# The maximum atomic spin moments of crystals that contain oxygen

Here the calculated maximum atomic spin moments are shown for 13 crystals that contain oxygen. The values come from rSCAN calculations carried out in VASP. The crystal structures used here were relaxed beforehand with PBEsol. The mean atomic mass follows from the formula of each crystal, so it is known before any calculation is run.

```
crystal    structure  mean atomic mass (u)  max. spin moment of an atom (μB)
LaFeBiO       P4/nmm                   105                             2.981
LaCeO3          P3m1                    65                             0.929
Ba2ReGeO6      P-3m1                    63                             2.391
KGdSn2O6      P4/mmm                    53                             6.760
BaMnO3      P6_3/mmc                    48                             2.795
CoSb2O6     P4_2/mnm                    44                             2.679
Nb2CoO6     P4_2/mnm                    38                             2.654
Cr2CuO4       spinel                    33                             2.732
Cr2CoO4       spinel                    32                             2.823
Cr2O3           R-3c                    30                             2.742
VCr2O6      P4_2/mnm                    28                             2.395
NaFeO2          R-3m                    28                             4.115
CoP2O6      P4_2/mnm                    24                             2.634
```

Knowing the maximum atomic spin moment of a crystal in this set says little about its mean atomic mass.